**Maximum atomic spin moment and band gap for a set of sheets that contain chlorine**

Listed below are 10 sheets that contain chlorine, each with its maximum atomic spin moment and band gap, all calculated with PBE as implemented in CP2K. Prior to these calculations, all structures were relaxed with PBEsol.

```
crystal     max. spin moment of an atom (μB)  band gap (eV)
IrRuCl6                                 0.69          0.000
NiICl                                   1.31          0.279
MgNiCl4                                 1.46          1.542
NiCl2O8                                 1.62          1.825
Fe2PCl                                  2.34          0.000
Fe2AsCl                                 2.40          0.000
Fe2SbCl                                 2.49          0.000
Fe2BiCl                                 2.60          0.000
Cr3InCl4O4                              3.10          1.199
MnNiCl4                                 4.78          0.683
```

Comparing the band gap with the maximum atomic spin moment across the table reveals no consistent pattern. Separating out the 4 crystals that contain iron gives a mean band gap of 0.000 eV for this group and 0.921 eV for the others.